Below you'll find distance to the site's neighbours and substitution energy for 7 aluminium-doped crystals that contain tellurium. These are calculated values (PBE, run in GPAW 26.7.0).

| crystal | crystal structure | defect | mean distance to neighbours (Å) | substitution energy (eV) |
|---|---|---|---|---|
| SnBiSbTe4 | – | Al-doped, sheet, cell of 28 atoms | 2.9636 | 0.5 |
| MnBi2Te4 | – | Al-doped, sheet, cell of 28 atoms | 2.9223 | -0.3 |
| Ga3Te4 | Fd-3m | Al-doped, cell of 28 atoms | 2.8286 | -0.5 |
| CdTe | C2 | Al-doped, −1.5% biaxial strain in the (10-10) plane, cell of 24 atoms | 2.7753 | 0.9 |
| Zn5Te3Se2 | R3m | Al-doped, cell of 30 atoms | 2.6786 | 1.0 |
| ZnCd3Te2Se2 | P3m1 | Al-doped, cell of 32 atoms | 2.6671 | 0.5 |
| Sn2TeS3 | Ima2 | Al-doped, cell of 24 atoms | 2.5879 | -1.2 |

In this set, knowing the substitution energy doesn't tell you much about the distance to the site's neighbours.